For 9 crystals of space group P-4m2 that contain oxygen, the table gives the minimum direct gap and lattice parameter a as calculated with LDA in the unnamed code.

<table>
<tr><th>crystal</th><th>minimum direct gap (eV)</th><th>a (Å)</th></tr>
<tr><td>ZrTiO4</td><td>2.449</td><td>3.45</td></tr>
<tr><td>HfTiO4</td><td>2.438</td><td>3.44</td></tr>
<tr><td>MgZnO2</td><td>2.040</td><td>3.21</td></tr>
<tr><td>ZrHfO4</td><td>4.314</td><td>3.55</td></tr>
<tr><td>Hf3TiO8</td><td>2.336</td><td>3.49</td></tr>
<tr><td>Hf3SnO8</td><td>2.725</td><td>3.54</td></tr>
<tr><td>Hf3GeO8</td><td>1.235</td><td>3.48</td></tr>
<tr><td>LuTaO4</td><td>2.662</td><td>3.50</td></tr>
<tr><td>Zr3HfO8</td><td>4.097</td><td>3.55</td></tr>
</table>

Crystals with a larger minimum direct gap tend to have a larger lattice parameter a. Compared with Hf3TiO8, ZrTiO4 has the larger minimum direct gap (2.449 eV against 2.336 eV), yet its lattice parameter a is smaller, at 3.45 Å against 3.49 Å. Crystals that contain hafnium (6 in the table) average 3.51 Å in lattice parameter a, the others 3.39 Å.